The table lists the formation energy and volume per atom of 10 crystals that contain germanium. All values were calculated with LAK in VASP.

```
crystal,structure,formation energy (eV/atom),volume per atom (Å³)
GeSb2Se4,I-4m2,-0.040,27.69
GeSn2C,P-4m2,0.625,22.82
SiGe,Pmma,0.029,22.14
Si2Ge2SnC,I-4m2,0.524,19.94
K2GePbO4,C2,-1.801,17.91
HfTaV2Ge2,P4mm,-0.527,16.27
GeSn2N4,P2_1/m,0.047,15.55
RuGe,P2_13,-0.282,14.88
ZnGe2O3,C2/m,-1.313,14.13
Cr12CdHgGe2,Fm-3,0.772,13.15
```

The formation energy ranges from -1.801 eV/atom for K2GePbO4 to 0.772 eV/atom for Cr12CdHgGe2. In this table, the volume per atom does not follow the formation energy in any clear way. Calculations like these cannot tell whether every crystal here can be made. Some are known only on paper.